Calculations with PBEsol in GPAW supplied the formation energy and net spin moment per atom shown below for 11 crystals of space group Im-3m. Unlike the other columns, the mean atomic mass comes from the formula rather than from the calculations.

```
crystal,mean atomic mass (u),formation energy (eV/atom),net moment per atom (μB)
Ti4Al6Co7,45.05,-0.373,0.1
Nb4Co7Ge6,71.76,-0.404,0.3
Co7Ru,64.20,0.204,1.7
Al4Co3Ni,42.93,-0.611,0.1
Ti3Co5,54.78,-0.274,0.3
Ti4FeCo3,53.01,-0.423,0.3
PtRu7,112.82,0.627,0.5
Ti3AlCo4,50.79,-0.488,0.3
K4Mg3NiF12,25.80,-3.001,0.1
Al4CoNi3,42.87,-0.640,0.1
Mn3Ni5,57.28,0.048,1.7
```

- The formation energy is highest for PtRu7 and lowest for K4Mg3NiF12, the two values being 0.627 eV/atom and -3.001 eV/atom.
- There is a general tendency for the formation energy to be higher in crystals with a higher mean atomic mass.
- Compared with Ti3Co5, Nb4Co7Ge6 has the higher mean atomic mass (71.76 u against 54.78 u) and yet the lower formation energy (-0.404 eV/atom against -0.274 eV/atom).
- A mean formation energy of -1.051 eV/atom is found for the 4 crystals that contain nickel, and one of -0.162 eV/atom for the remainder.